# Results for crystals of four elements: densities of states near the Fermi level

Calculations with WC in Quantum ESPRESSO give the densities of states near the Fermi level of 10 crystals of four elements. The table collects the results. Before these calculations, all structures were relaxed with PBE. The mean atomic mass depends only on the formula. It is therefore not an outcome of the calculations.

```
crystal      structure  DOS within 0.2 eV of the Fermi level (states/eV per atom)  mean atomic mass (u)
Ga2InAsN2        I-4m2                                                      0.137                    60
Sc6In2CN         Fm-3m                                                      0.361                    53
NiPd2PtSi4          Pm                                                      0.279                    72
HfCoNiSi2        I-4m2                                                      0.755                    70
Al2InBSb4         P3m1                                                      0.103                    83
Mg2CdSn2S5      I4/mmm                                                      0.157                    56
NiPtIr2Si4          Pm                                                      0.181                    94
Ni3PtSi2Ge2         Pm                                                      0.335                    72
RbMnCuN2         P-4m2                                                      0.400                    46
In3CuAg2Sn2         Pm                                                      0.379                   108
```

The density of states near the Fermi level spans a range from 0.103 states/eV per atom for Al2InBSb4 to 0.755 states/eV per atom for HfCoNiSi2. Knowing the mean atomic mass of a crystal in this table does not tell us much about its density of states near the Fermi level.